VASP 6.6.1 calculations with PBE provided the volume per atom and density of the 8 crystals of space group R-3m in the table. Values of the mean atomic mass were not calculated but follow from the composition stated in the formula.

```
crystal  volume per atom (Å³)  density (g/cm³)  mean atomic mass (u)
Sr2C                     32.9             3.15                    62
Re2Br                    20.7            12.10                   151
BePt                     12.3            13.79                   102
Zr3Si2                   21.1             5.20                    66
CsSn2                    45.8             4.48                   123
CaB                      22.2             1.90                    25
Tl                       31.2            10.88                   204
Zn4O                     13.6             6.76                    56
```

CsSn2 has the largest volume per atom in the table, 45.8 Å³. The smallest value, 12.3 Å³, belongs to BePt. Where the density is higher, the volume per atom is mostly smaller. CsSn2 and CaB are one exception. CsSn2 has the higher density of the two, 4.48 g/cm³ compared with 1.90 g/cm³, while its volume per atom, 45.8 Å³, is larger than that of CaB, 22.2 Å³. CaB has the smaller volume per atom, yet CsSn2 is denser. The reason is the heavier average atom of CsSn2, 123 u as against 25 u.